Maximum gap near the Fermi level, distance to the site's neighbours and substitution energy across selenium-doped crystals

For 17 selenium-doped crystals, the maximum gap near the Fermi level, distance to the site's neighbours and substitution energy given here were computed with PBEsol, using the unnamed plane-wave code.

```
crystal      crystal structure                             defect  max. gap near the Fermi level (eV)  mean distance to neighbours (Å)  substitution energy (eV)
Cu2AgPS4                Pmn2_1         Se-doped, cell of 32 atoms                                0.98                           2.3949                      0.42
TaCu3Te4                 P-43m         Se-doped, cell of 32 atoms                                0.99                           2.4402                     −0.50
Sc2O3                     C2/m         Se-doped, cell of 45 atoms                                2.49                           2.5017                      5.50
Nb2W2MoS10                   –  Se-doped, sheet, cell of 30 atoms                                1.40                           2.5589                      0.42
SbS2                         –  Se-doped, sheet, cell of 30 atoms                                1.22                           2.5493                      0.14
CaZrS3                    Pnma         Se-doped, cell of 40 atoms                                0.39                           2.6509                      0.48
MgO2                      Pa-3         Se-doped, cell of 48 atoms                                3.00                           1.8199                      3.12
ZnI2                         –  Se-doped, sheet, cell of 36 atoms                                2.04                           2.3862                      1.45
YBi2BrO4                P4/mmm         Se-doped, cell of 32 atoms                                0.87                           3.5987                      2.33
Si3Ge3N8                    Cc         Se-doped, cell of 28 atoms                                1.46                           2.2634                      5.73
SiO2                  P4_12_12         Se-doped, cell of 24 atoms                                3.74                           1.8340                      7.76
InCuO2                    R-3m         Se-doped, cell of 28 atoms                                0.40                           2.1062                      3.15
MgCd2Hg2Te5              I-4m2         Se-doped, cell of 30 atoms                                0.25                           2.6855                     −0.07
Si3N4                     P31c         Se-doped, cell of 28 atoms                                2.37                           1.9581                      7.55
AuBr                         –  Se-doped, sheet, cell of 36 atoms                                1.79                           2.3790                      0.98
BaLiP                    P-62m         Se-doped, cell of 27 atoms                                0.63                           3.0839                     −0.56
MgTe                 NiAs type         Se-doped, cell of 48 atoms                                0.89                           2.8297                     −0.62
```

- The maximum gap near the Fermi level ranges from 0.25 eV for Se-doped MgCd2Hg2Te5 to 3.74 eV for Se-doped SiO2.
- Sorting the table by maximum gap near the Fermi level shows the distance to the site's neighbours changing in the opposite direction in most cases, if not in all.
- Not every pair follows it, however. For Se-doped Nb2W2MoS10 the maximum gap near the Fermi level is 1.40 eV and for Se-doped InCuO2 it is 0.40 eV, so Se-doped Nb2W2MoS10 has the larger maximum gap near the Fermi level, but its distance to the site's neighbours of 2.5589 Å is larger than the 2.1062 Å found for Se-doped InCuO2.
- Taking only the 3 crystals that contain silicon, the maximum gap near the Fermi level averages 2.52 eV, whereas the others average 1.24 eV.

Defects here carry no charge, and their energies are taken relative to the pure elements with which atoms are exchanged.